### Crystals that contain copper: density, volume per atom and formation energy

The table gives calculated density, volume per atom and formation energy for 17 crystals that contain copper. The calculations were done in the unnamed plane-wave code at the PBEsol level. The mean atomic mass in the table is not a calculated result, since it follows directly from the formula.

```
crystal,structure,density (g/cm³),mean atomic mass (u),volume per atom (Å³),formation energy (eV/atom)
Ba2LuCu3O6,P4/mmm,7.15,61.36,14.240,-1.9449
Ba2CoCu2Se2O2,I4/mmm,6.86,72.29,17.509,-1.3071
LiCuS,P-42m,4.09,34.18,13.871,-0.7372
TaCu3Se3S,R3m,6.21,80.07,21.405,-0.5197
AlGaCuSe4,I-4,5.02,68.02,22.515,-0.4985
Ni2CuPdSn4,P2/m,8.85,95.27,17.875,-0.3022
CuBiPCl,Pmn2_1,6.38,84.74,22.067,-0.2263
Cu2AuCl3,P-3m1,7.02,71.74,16.977,-0.1364
AlCu,WC type,5.68,45.26,13.224,-0.1285
In2CuAu2Sb,R3m,10.25,134.81,21.846,-0.0545
Ti3NbCu2,P4/mmm,6.75,60.60,14.909,-0.0200
CoCu2Ag3Sn6,P-3m1,8.49,101.82,19.909,-0.0174
In4Cu7Au,P2/m,10.17,91.76,14.976,0.0236
Ti2CuAg,P3m1,7.14,66.79,15.527,0.0746
Cu2PdSn,P-6m2,8.90,88.06,16.421,0.0822
ZnAlCu12Bi2,P-6m2,9.65,79.55,13.690,0.0937
NbCu2,Immm,9.04,73.33,13.472,0.0993
```

The density ranges from 4.09 g/cm³ for LiCuS up to 10.25 g/cm³ for In2CuAu2Sb. In general, the mean atomic mass and the density go up together, although not in every case. One case that goes against this is TaCu3Se3S compared with Ba2LuCu3O6. With a mean atomic mass of 80.07 u against 61.36 u, TaCu3Se3S has the higher mean atomic mass, but its density of 6.21 g/cm³ is lower than the 7.15 g/cm³ of Ba2LuCu3O6. Even though the atoms of TaCu3Se3S are heavier, TaCu3Se3S is less dense than Ba2LuCu3O6. This is because each atom takes up more room, 21.405 Å³ against 14.240 Å³, and density is mean atomic mass divided by volume per atom. On average, the density is 9.15 g/cm³ for the 3 crystals that contain gold and 7.16 g/cm³ for the rest.